## Table of density, lattice parameter b, lattice parameter a and minimum direct gap for crystals of space group Cmmm that contain oxygen

Below are 12 crystals of space group Cmmm that contain oxygen with their density, lattice parameter b, lattice parameter a and minimum direct gap. The values come from calculations with LDA, run in ABINIT.

| crystal | density (g/cm³) | b (Å) | a (Å) | minimum direct gap (eV) |
|---|---|---|---|---|
| TiSi3O8 | 4.382 | 6.054 | 5.958 | 1.7 |
| Si3GeO8 | 4.945 | 5.963 | 5.919 | 4.3 |
| NbAlO4 | 5.078 | 6.433 | 6.326 | 1.4 |
| Si3SnO8 | 5.319 | 6.154 | 5.971 | 3.7 |
| Si2GeSnO8 | 5.773 | 6.230 | 6.079 | 2.9 |
| ZrSnO4 | 6.207 | 6.807 | 6.743 | 2.2 |
| GeSnO4 | 6.739 | 6.492 | 6.383 | 1.2 |
| HfSi2SnO8 | 6.851 | 6.396 | 6.273 | 3.1 |
| Si2SnPbO8 | 7.007 | 6.460 | 6.290 | 1.2 |
| HfSiO4 | 7.660 | 6.430 | 6.264 | 1.9 |
| HfGeO4 | 8.243 | 6.555 | 6.432 | 1.7 |
| HfSnO4 | 8.367 | 6.755 | 6.703 | 2.5 |

The lattice parameter b and the lattice parameter a tend to go together. A larger lattice parameter b usually comes with a larger lattice parameter a. One exception is Si2SnPbO8 against NbAlO4. Si2SnPbO8 has the larger lattice parameter b (6.460 Å against 6.433 Å), but its lattice parameter a is smaller: 6.290 Å against 6.326 Å. Along HfSiO4 6.430 Å, HfGeO4 6.555 Å, HfSnO4 6.755 Å, one element is replaced by the next one down its group. The lattice parameter b goes up each time. Crystals that contain silicon, 7 of them, have a mean lattice parameter b of 6.241 Å. The remaining ones have a mean of 6.608 Å. Some of these crystals exist only on paper. Calculations of this kind do not show which ones can be made.